Change in volume per atom and distance to the site's neighbours of cadmium-doped crystals, calculated values

For 10 cadmium-doped crystals, the change in volume per atom and distance to the site's neighbours were computed with PET-OMat-S in UPET 0.3.1. The table shows them.

| crystal | crystal structure | defect | change in volume (%) | mean distance to neighbours (Å) |
|---|---|---|---|---|
| MgZnGeSnO6 | R3 | Cd-doped, cell of 40 atoms | 2.19 | 2.18 |
| MgZn3O4 | P3m1 | Cd-doped, cell of 32 atoms | 2.17 | 2.18 |
| Mg2ZnO3 | C2/m | Cd-doped, cell of 36 atoms | 2.61 | 2.27 |
| ScGaIn2O6 | R3 | Cd-doped, cell of 40 atoms | 2.70 | 2.30 |
| In2AsP | R3m | Cd-doped, cell of 28 atoms | -0.21 | 2.63 |
| Ga6SbAs5 | P3m1 | Cd-doped, cell of 36 atoms | 0.89 | 2.63 |
| Ga8In2Sb5As5 | Cm | Cd-doped, cell of 40 atoms | 0.67 | 2.75 |
| AlRu | CsCl type | Cd-doped, cell of 32 atoms | 1.55 | 2.76 |
| V3Au | Pm-3n | Cd-doped, cell of 32 atoms | 0.58 | 2.76 |
| MgHg3Te4 | I-42m | Cd-doped, cell of 32 atoms | -0.12 | 2.87 |

There is a tendency for the change in volume per atom to be smaller in crystals whose distance to the site's neighbours is larger. Cd-doped AlRu and Cd-doped In2AsP go against this. The distance to the site's neighbours of Cd-doped AlRu is larger (2.76 Å against 2.63 Å), but its change in volume per atom is larger (1.55 % against -0.21 %). Likewise, the distance to the site's neighbours of Cd-doped ScGaIn2O6 is larger than that of Cd-doped MgZn3O4 (2.30 Å and 2.18 Å), yet its change in volume per atom is larger, with 2.70 % for Cd-doped ScGaIn2O6 and 2.17 % for Cd-doped MgZn3O4.